**Calculated density of states near the Fermi level and work function for films that contain carbon**

The table below contains 11 films that contain carbon. For each of them it gives the density of states near the Fermi level and work function, which were calculated with vdW-DF-cx using SIESTA 5.4.2. The geometries were not relaxed with the method used for the values here, but with PBE.

| crystal | crystal structure | film | DOS within 0.2 eV of the Fermi level (states/eV per atom) | work function (eV) |
|---|---|---|---|---|
| ZrTa2C3(001) | Immm | 4.8 Å | 0.686 | 4.2 |
| TaNbTeC(100) | Imm2 | 9.6 Å | 0.501 | 4.2 |
| TaC(110) | rock salt | 11.1 Å | 0.367 | 4.0 |
| Al4SiC2(11-20) | R-3m | 8.9 Å | 0.074 | 4.0 |
| TaNbC2(10-10) | R-3m | 3.7 Å | 0.487 | 3.7 |
| WMoC(010) | P2_12_12 | 7.8 Å | 0.668 | 3.5 |
| ZrTiCS(11-20) | R3m | 10.0 Å | 0.355 | 3.2 |
| Hf2InC(10-10) | P6_3/mmc | 14.4 Å | 0.506 | 3.2 |
| LaNiC2(010) | Amm2 | 4.6 Å | 0.755 | 3.0 |
| Hf5CN4(110) | I4/m | 10.2 Å | 0.319 | 2.4 |
| Zr2HfCN2(001) | Immm | 14.7 Å | 0.317 | 2.1 |

The density of states near the Fermi level ranges from 0.074 states/eV per atom for Al4SiC2(11-20) to 0.755 states/eV per atom for LaNiC2(010). Comparing the work function with the density of states near the Fermi level across the table, no clear pattern appears.